The maximum shift of a host atom and density of states near the Fermi level of 7 point defects in crystals that contain titanium, calculated at the r2SCAN level with the unnamed code, are listed in the table.

| crystal | crystal structure | defect | max. shift of a host atom (Å) | DOS within 0.4 eV of the Fermi level (states/eV per atom) |
|---|---|---|---|---|
| Ti5Nb | P6/mmm | Nb-on-Ti antisite (11-fold site), cell of 36 atoms | 0.04 | 1.14 |
| ZrHfTi2N2 | Cmmm | Ti interstitial, cell of 25 atoms | 0.55 | 0.54 |
| TiWSiGe | Pmm2 | Ge-on-W antisite, cell of 32 atoms | 0.16 | 0.43 |
| Ti3Al5Co4 | Pm | Al-on-Ti antisite (site 2 of 3), cell of 24 atoms | 0.13 | 0.62 |
| Ti2CN | R-3m | N vacancy, cell of 27 atoms | 0.09 | 0.29 |
| Ti2MoSi2 | P4/mbm | Mo vacancy, cell of 39 atoms | 0.12 | 0.48 |
| TiVSi2Ge2 | F222 | Ge-on-Ti antisite, cell of 36 atoms | 0.13 | 0.40 |

Among the crystals listed, the Ti interstitial in ZrHfTi2N2 exhibits the largest maximum shift of a host atom, at 0.55 Å, while the Nb-on-Ti antisite in Ti5Nb exhibits the smallest, at 0.04 Å. The maximum shift of a host atom and the density of states near the Fermi level of the listed crystals do not appear to be correlated in any clear way.